# Band gaps computed for crystals that contain nitrogen

Calculations with LDA in GPAW 26.7.0 give the band gaps of the 8 crystals that contain nitrogen shown in the table. Structural relaxation was carried out separately, with PBE, prior to these calculations. The mean atomic mass is not a result of the calculations. It follows directly from the chemical formula. The band gaps from LDA are usually below the measured ones.

| crystal | structure | band gap (eV) | mean atomic mass (u) |
|---|---|---|---|
| Zn2SiGeN4 | Pc | 2.6 | 35.94 |
| ScAl2InN4 | P3m1 | 1.6 | 33.72 |
| AlGa2In3N6 | P1 | 0.8 | 49.58 |
| Ga6P5N | C222 | 0.7 | 48.93 |
| TaNb4CrN6 | P3m1 | 0.0 | 57.38 |
| TaMo2CN2 | Amm2 | 0.0 | 68.81 |
| MgHg2N2 | P-3m1 | 0.0 | 90.70 |
| ZrTiN2 | P4/mmm | 0.0 | 41.78 |

In general, the larger the band gap, the lower the mean atomic mass, although the trend is not strict. An exception: AlGa2In3N6 has a larger band gap than ZrTiN2 (0.8 eV and 0.0 eV), but the mean atomic mass of AlGa2In3N6, 49.58 u, is higher than that of ZrTiN2, 41.78 u.